## Energy above the bulk, mean nearest-neighbour distance and layer spacing for a set of sheets that contain tungsten

The table lists the energy above the bulk, mean nearest-neighbour distance and layer spacing of 7 sheets that contain tungsten, calculated with r2SCAN+D3(BJ)-ATM in the unnamed code.

| crystal | form | energy above the bulk (J/m²) | mean nearest-neighbour distance (Å) | layer spacing (Å) |
|---|---|---|---|---|
| VWS4 | 4 layers | 0.376 | 2.36 | 6.0848 |
| WMoSe4 | 2 layers | 0.331 | 2.53 | 6.6013 |
| WTeS | 2 layers | 0.487 | 2.52 | 6.7790 |
| TaWS4 | 2 layers | 0.359 | 2.42 | 6.1261 |
| W2SeS3 | 2 layers | 0.337 | 2.42 | 6.4951 |
| WS2 | 4 layers | 0.333 | 2.41 | 6.2696 |
| WSeS | 2 layers | 0.338 | 2.45 | 6.5447 |

In most cases, the crystals with the larger layer spacing also have the larger mean nearest-neighbour distance. One exception is WTeS. Its layer spacing is larger than that of WMoSe4, 6.7790 Å against 6.6013 Å, but its mean nearest-neighbour distance is smaller, 2.52 Å against 2.53 Å. WMoSe4 has the largest mean nearest-neighbour distance, 2.53 Å, and VWS4 the smallest, 2.36 Å.